## The band gaps of crystals of three elements

We consider here 12 crystals of three elements, whose band gaps were computed with DD-r2SCANH+SOC in the unnamed plane-wave code and are listed in the table that follows. The geometries used here are those obtained from an earlier relaxation with r2SCAN. It should be borne in mind that the mean atomic mass follows from the formula rather than from the calculations.

| crystal | mean atomic mass (u) | band gap (eV) |
|---|---|---|
| LaYO3 (P-6m2) | 55.2 | 4.55 |
| LaScO3 (P-6m2) | 46.4 | 4.10 |
| TaBiO4 (P2/c) | 75.7 | 3.79 |
| ZrZnF6 (R-3) | 33.8 | 12.25 |
| LaLuO3 (P-6m2) | 72.4 | 4.51 |
| TiZnF6 (R-3) | 28.4 | 9.47 |
| ZrGeO4 (I4_1/a) | 38.0 | 6.68 |
| YCuO2 (P6_3/mmc) | 46.1 | 4.56 |
| HfGeO4 (I4_1/a) | 52.5 | 7.20 |
| NbBiO4 (P2/c) | 61.0 | 3.40 |
| TiGeO4 (I4_1/a) | 30.7 | 4.59 |
| HfZnF6 (R-3) | 44.7 | 12.31 |

The extremes of band gap are found in HfZnF6 (12.31 eV) and NbBiO4 (3.40 eV). There is a general tendency for the mean atomic mass to be lower in those crystals whose band gap is larger. Compare HfZnF6 with TiGeO4. With 12.31 eV against 4.59 eV, HfZnF6 has a larger band gap, yet its mean atomic mass of 44.7 u is higher than the 30.7 u of TiGeO4. The tendency is also broken by LaYO3 and LaScO3. Of the two, LaYO3 has the larger band gap, 4.55 eV as against 4.10 eV, while its mean atomic mass (55.2 u) is nonetheless higher than that of LaScO3 (46.4 u). Averaged over the 9 crystals that contain oxygen, the band gap is 4.82 eV, compared with 11.34 eV for the others. Although the band gap of LaLuO3, 4.51 eV, is close to that of YCuO2, 4.56 eV, their mean atomic masses differ markedly, at 72.4 u and 46.1 u.